# Computed minimum direct gaps: crystals of four elements

This page collects calculated minimum direct gaps for 12 crystals of four elements. The calculations were carried out in CP2K at the PBE level. The crystal structures had been relaxed with PBE+D3(BJ) before these calculations. The mean atomic mass is derived from the formula of each crystal rather than calculated.

```
crystal      structure  minimum direct gap (eV)  mean atomic mass (u)
ZrHfSe2S2           Cm                    0.495                 81.96
Mo3TeSe4S           Cm                    1.242                 84.82
HfTiBr5Cl3          P1                    1.746                 73.22
Sr2ZrGeO6         Pmm2                    2.220                 43.51
Hf3TiSe4S4        P3m1                    0.262                 85.62
Re3Te2Se2Br        P-1                    0.892                131.46
ZrHfP2Cl2           Pm                    1.854                 67.09
ZrHf2SeS5           Cm                    0.934                 76.39
HfSnSeS3          P3m1                    1.165                 78.73
YTaBr2Cl6           P1                    1.667                 64.24
WMoSe3S             Cm                    1.269                 91.46
HfTiGe2O8         Pmm2                    1.989                 41.63
```

Of all crystals in the table, Hf3TiSe4S4 has the smallest minimum direct gap (0.262 eV) and Sr2ZrGeO6 the largest (2.220 eV). Mean atomic mass and minimum direct gap tend to run in opposite directions: where the mean atomic mass is higher, the minimum direct gap is mostly smaller.

This does not hold for every pair. WMoSe3S has a higher mean atomic mass than ZrHfSe2S2 (91.46 u against 81.96 u), but a larger minimum direct gap (1.269 eV against 0.495 eV). The 7 crystals that contain selenium have a mean minimum direct gap of 0.894 eV, the others one of 1.895 eV. A nearly equal mean atomic mass (84.82 u and 85.62 u) does not imply a similar minimum direct gap, as is seen for Mo3TeSe4S and Hf3TiSe4S4, with 1.242 eV and 0.262 eV.